# Table of band gap, volume per atom and density for crystals that contain oxygen

All 10 crystals that contain oxygen in the table were calculated in the unnamed plane-wave code with PBEsol, and the band gap, volume per atom and density given are the resulting values.

| crystal | band gap (eV) | volume per atom (Å³) | density (g/cm³) |
|---|---|---|---|
| Mg2ZnCuO4 (Pmmm) | 0.00 | 9.4 | 5.3 |
| Pb2BiAsO6 (P4/mmm) | 0.00 | 14.3 | 9.2 |
| Y4PIO4 (C2/m) | 0.26 | 17.8 | 5.4 |
| MgZn3O4 (Pm) | 1.24 | 11.8 | 5.0 |
| Al2CO (P-6m2) | 1.80 | 10.5 | 3.2 |
| Zr3TiO8 (P2/m) | 2.37 | 12.1 | 5.1 |
| Ba4Zr3TiO12 (Im-3m) | 2.64 | 14.1 | 6.3 |
| PbSeO3 (P2_1/m) | 2.82 | 15.6 | 7.1 |
| Sr2CdWO6 (Pmmn) | 2.93 | 13.9 | 6.8 |
| BaSrHf2O6 (R3m) | 3.66 | 14.1 | 8.0 |

In this set, Al2CO has the lowest density, at 3.2 g/cm³, and Pb2BiAsO6 the highest density, at 9.2 g/cm³. On the whole, crystals with a higher density also have a larger volume per atom, though the trend is not strict. This does not hold for BaSrHf2O6 and Y4PIO4. The density of BaSrHf2O6 is higher (8.0 g/cm³ against 5.4 g/cm³), but its volume per atom of 14.1 Å³ is smaller than the 17.8 Å³ of Y4PIO4. For reference, density equals mean atomic mass over volume per atom. If the mass is in u and the volume in Å³, the factor 1.6605 converts the result to g/cm³. The density of Mg2ZnCuO4 and of Y4PIO4 is nearly identical, at 5.3 g/cm³ and 5.4 g/cm³, yet the volume per atom is 9.4 Å³ for Mg2ZnCuO4 and 17.8 Å³ for Y4PIO4.

It should be kept in mind that this sort of calculation does not establish whether the crystals can be made, and some are purely hypothetical.